Using PBE+U in VASP, volume per atom, formation energy and maximum atomic spin moment were calculated for 15 crystals of space group I4/mmm, and the table gives the results.

```
crystal,volume per atom (Å³),formation energy (eV/atom),max. spin moment of an atom (μB)
GdZn4Al4Fe4,14.77,-0.245,6.97
Li2Gd2Ga8Fe,18.12,-0.323,6.94
EuCr4Tl8,24.91,0.343,6.76
EuAl8Ga4,18.84,-0.044,6.73
Ba2MnIrO6,14.05,-2.287,4.54
K2FeAgF6,16.57,-2.579,4.39
Cs3Fe2F7,18.70,-2.802,3.77
Ba3Mn2O7,14.35,-2.534,3.49
BaSr2Co2O6,14.72,-2.302,2.84
V2PbF8,13.68,-2.952,1.93
Sr2VPO6,11.04,-2.850,1.86
K2Y2V3O10,12.83,-2.828,1.01
Sr3Li2V4O13,11.20,-2.719,0.86
K2SrV2O7,13.27,-2.504,0.00
Na2SrV2O7,12.09,-2.407,0.00
```

As a rule, a larger maximum atomic spin moment goes with a larger volume per atom in this table. Sr2VPO6 runs against this: its maximum atomic spin moment is larger than that of K2SrV2O7 (1.86 μB against 0.00 μB), yet its volume per atom, 11.04 Å³, is smaller than the 13.27 Å³ of K2SrV2O7.